Crystals of space group C2/c, calculated Young's modulus and longitudinal speed of sound

UPET calculations with PET-OMAD-S gave the Young's modulus and longitudinal speed of sound of the 16 crystals of space group C2/c set out in the table.

```
crystal  Young's modulus (GPa)  longitudinal speed of sound (km/s)
K2Bi4S7                   21.5                               2.459
AlInSe2                   29.7                               2.776
Sr2Ca                     17.9                               3.018
SrCa2                     19.6                               3.480
ScBiS2                    54.3                               4.024
ScSbS2                    40.5                               4.397
LuTaO4                   165.9                               4.763
LaTaO4                   112.5                               4.908
Al5Cu6                    84.7                               5.219
ScTaO4                   170.8                               5.794
YTaO4                    197.9                               5.842
Hf4CN3                   407.0                               5.879
YNbO4                    169.4                               6.476
TaNbC2                   373.1                               6.563
Li3HF2                   124.1                               7.934
NbAlO4                   254.8                               8.084
```

The Young's modulus is highest for Hf4CN3 (407.0 GPa) and lowest for Sr2Ca (17.9 GPa). Taken across the table, the crystals with the higher Young's modulus mostly show the higher longitudinal speed of sound too.

Compare YTaO4 and Li3HF2. Although YTaO4 has the higher Young's modulus (197.9 GPa, with 124.1 GPa for Li3HF2), its longitudinal speed of sound is lower, at 5.842 km/s against 7.934 km/s. Averaged over the 3 crystals that contain niobium, the Young's modulus is 265.8 GPa. For the remainder the average is 111.3 GPa.